Calculated band gaps of crystals that contain chlorine

Calculations with LDA in PySCF were made for 9 crystals that contain chlorine, and the band gaps obtained from them are listed below. All structures used here had first been relaxed with r2SCAN+D3(BJ). The mean atomic mass was not a result of the calculations. It followed directly from the formula.

```
crystal     structure  mean atomic mass (u)  band gap (eV)
SiGeP2Cl2        Pmm2                 38.93           0.00
SiGeSb2Cl2       Pmm2                 69.19           0.00
SiGeBi2Cl2       Pmm2                 98.26           0.00
SiGeAs2Cl2       Pmm2                 53.58           0.00
MnH4SCl2O          C2                 19.77           1.79
SnCl4            P2/c                 52.10           2.09
HgCl           I4/mmm                118.02           2.14
HgCl2          Cmc2_1                 90.50           2.52
HfCl4            P2/c                 64.06           3.95
```

Crystals that contain germanium, of which there were 4, had a mean band gap of 0.00 eV, compared with 2.50 eV for all others. Across these crystals, the mean atomic mass did not follow the band gap in any recognisable way.